## Crystals of space group R-3m: calculated Poisson's ratio, Young's modulus and Grüneisen parameter

For 14 crystals of space group R-3m, the Poisson's ratio, Young's modulus and Grüneisen parameter were calculated with PET-OMAD-S using UPET and are given below.

| crystal | Poisson's ratio | Young's modulus (GPa) | Grüneisen parameter at 300 K |
|---|---|---|---|
| K4ZnAs2 | 0.320 | 16.67 | 1.20 |
| NaHF2 | 0.338 | 30.34 | 1.19 |
| Ba2PI | 0.267 | 34.60 | 1.34 |
| NaSbTe2 | 0.273 | 41.35 | 1.89 |
| CdSnSe2 | 0.330 | 60.57 | 2.22 |
| KYSe2 | 0.242 | 60.74 | 1.41 |
| InAgSe2 | 0.343 | 64.73 | 2.18 |
| Sr2IN | 0.248 | 65.79 | 1.26 |
| RbYS2 | 0.245 | 67.79 | 1.53 |
| NaTiS2 | 0.245 | 97.13 | 1.38 |
| KScO2 | 0.241 | 158.60 | 1.55 |
| NaScO2 | 0.218 | 176.89 | 1.45 |
| LaOF | 0.206 | 195.44 | 1.84 |
| ZrHf2B6 | 0.151 | 477.53 | 1.19 |

As a tendency, the Young's modulus is lower for the crystals with a higher Poisson's ratio. InAgSe2 does not follow this tendency: its Poisson's ratio is higher than that of Ba2PI (0.343 compared with 0.267), yet its Young's modulus is higher (64.73 GPa compared with 34.60 GPa). Of the crystals listed, InAgSe2 has the highest Poisson's ratio (0.343) and ZrHf2B6 the lowest (0.151). Averaged over the 3 crystals that contain selenium, the Poisson's ratio is 0.305, compared with 0.250 for the rest.